For 11 crystals of space group P3m1, bulk modulus, elastic constant C13 and Young's modulus were calculated with SevenNet-l3i5 using SevenNet 0.13.0. The results are tabulated below.

\begin{tabular}{lrrr}
\hline
crystal & bulk modulus (GPa) & C13 (GPa) & Young's modulus (GPa) \\
\hline
ZnHgO2 & 96.4 & 81 & 62 \\
Al3NiRh & 151.1 & 110 & 140 \\
Al7Co4Ni3 & 141.4 & 112 & 114 \\
CoNiPt & 171.5 & 116 & 170 \\
Cd6TeSe2S3 & 46.2 & 33 & 38 \\
Zn4TeSeS2 & 55.9 & 37 & 50 \\
TiAl2W3C2 & 180.3 & 144 & 170 \\
SrMg2CO & 62.1 & 27 & 90 \\
TiAlCo8Mo2 & 218.2 & 158 & 178 \\
HfNbCN & 295.2 & 196 & 349 \\
Si7Ge5 & 82.0 & 51 & 105 \\
\hline
\end{tabular}

The elastic constant C13 ranges from 27 GPa for SrMg2CO to 196 GPa for HfNbCN. Crystals with a higher bulk modulus mostly have a higher elastic constant C13.

Al3NiRh departs from this. Its bulk modulus is higher than that of Al7Co4Ni3 (151.1 GPa against 141.4 GPa), yet its elastic constant C13 is lower (110 GPa against 112 GPa). Separating the 4 crystals that contain aluminium gives a mean elastic constant C13 of 131 GPa for them and 77 GPa for the rest.